### Results for crystals that contain oxygen: band gaps

Using VASP at the r2SCAN+rVV10 level, the band gaps were computed for 18 crystals that contain oxygen, and the table below reports them. Structural relaxation was carried out earlier with PBE, and the relaxed structures served as input for these calculations. No calculation is needed for the mean atomic mass, since it follows from the formula alone.

```json
[
  {"crystal": "Ba2LaTaO6", "structure": "C2/m", "band gap (eV)": 4.1, "mean atomic mass (u)": 69.05},
  {"crystal": "Ba2ZrSnO6", "structure": "P4/mmm", "band gap (eV)": 2.6, "mean atomic mass (u)": 58.06},
  {"crystal": "InGaZnO4", "structure": "R3m", "band gap (eV)": 1.5, "mean atomic mass (u)": 44.85},
  {"crystal": "Hf3TiO8", "structure": "P-4m2", "band gap (eV)": 2.7, "mean atomic mass (u)": 59.28},
  {"crystal": "Sr2ZrTiO6", "structure": "P4mm", "band gap (eV)": 2.3, "mean atomic mass (u)": 41.03},
  {"crystal": "Ba2FeMoO6", "structure": "Fm-3m", "band gap (eV)": 0.0, "mean atomic mass (u)": 52.24},
  {"crystal": "Sr2ZrTiO6", "structure": "I4/m", "band gap (eV)": 3.0, "mean atomic mass (u)": 41.03},
  {"crystal": "CoBiO3", "structure": "P4mm", "band gap (eV)": 0.0, "mean atomic mass (u)": 63.18},
  {"crystal": "ZnO", "structure": "P4_2/mmc", "band gap (eV)": 0.0, "mean atomic mass (u)": 40.69},
  {"crystal": "Ca2TiSnO6", "structure": "P4/mmm", "band gap (eV)": 2.2, "mean atomic mass (u)": 34.27},
  {"crystal": "TiO2", "structure": "P4_2/mnm", "band gap (eV)": 2.2, "mean atomic mass (u)": 26.62},
  {"crystal": "HfTiO4", "structure": "P-4m2", "band gap (eV)": 2.7, "mean atomic mass (u)": 48.39},
  {"crystal": "BaMnO2", "structure": "R-3m", "band gap (eV)": 0.9, "mean atomic mass (u)": 56.07},
  {"crystal": "SiGeSn2O8", "structure": "Cmm2", "band gap (eV)": 1.8, "mean atomic mass (u)": 38.84},
  {"crystal": "Ge4O5", "structure": "I4/m", "band gap (eV)": 0.0, "mean atomic mass (u)": 41.17},
  {"crystal": "Sr2TaSnO6", "structure": "C2/m", "band gap (eV)": 0.0, "mean atomic mass (u)": 57.09},
  {"crystal": "LuGaO3", "structure": "C2/m", "band gap (eV)": 3.8, "mean atomic mass (u)": 58.54},
  {"crystal": "InCuC2O6", "structure": "R-3", "band gap (eV)": 0.5, "mean atomic mass (u)": 29.84}
]
```

The 6 crystals that contain titanium have a mean band gap of 2.5 eV, while the remaining crystals average 1.3 eV. The band gap gives little indication of the mean atomic mass here, since the two do not follow each other in any clear way.